Calculations with PBE in VASP provided the density and volume per atom of 8 crystals of space group P2_1/m that contain vanadium, which are presented in the following table.

```json
[
  {"crystal": "TiVO4", "density (g/cm³)": 2.745, "volume per atom (Å³)": 16.42},
  {"crystal": "TaV", "density (g/cm³)": 12.012, "volume per atom (Å³)": 16.03},
  {"crystal": "NbV", "density (g/cm³)": 7.529, "volume per atom (Å³)": 15.86},
  {"crystal": "TiVSi2", "density (g/cm³)": 4.578, "volume per atom (Å³)": 14.05},
  {"crystal": "TaVO5", "density (g/cm³)": 5.576, "volume per atom (Å³)": 13.27},
  {"crystal": "TiVCo2Si2", "density (g/cm³)": 6.029, "volume per atom (Å³)": 12.52},
  {"crystal": "Hf2VC3", "density (g/cm³)": 10.822, "volume per atom (Å³)": 11.35},
  {"crystal": "LiV2O4", "density (g/cm³)": 3.704, "volume per atom (Å³)": 11.07}
]
```

For the crystals listed, density and volume per atom appear to be unrelated, at least in any clear way. The density is the mean atomic mass divided by the volume per atom. With the mass in u and the volume in Å³, multiplying by 1.6605 gives the density in g/cm³. Of the crystals in the table, 3 contain oxygen. Their density averages 4.008 g/cm³, against 8.194 g/cm³ for the others.